### Calculated maximum gap near the Fermi level and defect formation energy for a set of point defects in crystals that contain silicon

Calculations with GPAW 26.7.0 at the PBE level supply the maximum gap near the Fermi level and defect formation energy of the 11 point defects in crystals that contain silicon assembled in the table.

| crystal | crystal structure | defect | max. gap near the Fermi level (eV) | defect formation energy (eV) |
|---|---|---|---|---|
| Si2GeSnO8 | C2 | O interstitial, cell of 25 atoms | 2.52 | 1.663 |
| SiC | wurtzite | Li interstitial, +1.5% biaxial strain in the (0001) plane, cell of 37 atoms | 2.37 | 2.923 |
| SiGe | Pmma | Ge-on-Si antisite, cell of 32 atoms | 0.28 | 0.042 |
| SiGeO4 | P2_12_12 | O vacancy (next to 1 Ge and 2 Si), cell of 23 atoms | 2.69 | 5.206 |
| Si5Ge7 | Cm | H interstitial, cell of 25 atoms | 0.22 | 1.394 |
| Si2N2O | Cmc2_1 | Si vacancy, cell of 29 atoms | 4.22 | 12.440 |
| Si4SnC5 | I-4m2 | Sn vacancy, cell of 49 atoms | 0.66 | 3.358 |
| Si5Ge | P2/m | Si-on-Ge antisite, cell of 24 atoms | 0.59 | 0.044 |
| HfPtSi | half-Heusler | Si vacancy, cell of 23 atoms | 0.58 | 3.466 |
| SiGe4 | C2/m | Si-on-Ge antisite (site 3 of 4), cell of 30 atoms | 0.30 | 0.059 |
| Mg4SiGeO8 | Ima2 | O vacancy (site 5 of 6), cell of 27 atoms | 2.12 | 6.482 |

Of the crystals in the table, the Si vacancy in Si2N2O has the largest maximum gap near the Fermi level, at 4.22 eV, while the H interstitial in Si5Ge7 has the smallest, at 0.22 eV. In most of these crystals a higher defect formation energy is matched by a larger maximum gap near the Fermi level, although this holds as a tendency rather than a rule. One pair that goes against it is the Si vacancy in HfPtSi and the O interstitial in Si2GeSnO8. Although the Si vacancy in HfPtSi has the higher defect formation energy, 3.466 eV compared with 1.663 eV, its maximum gap near the Fermi level of 0.58 eV is smaller than the 2.52 eV of the O interstitial in Si2GeSnO8. For the 4 crystals that contain oxygen, the mean maximum gap near the Fermi level comes to 2.89 eV, and for the remaining crystals to 0.71 eV.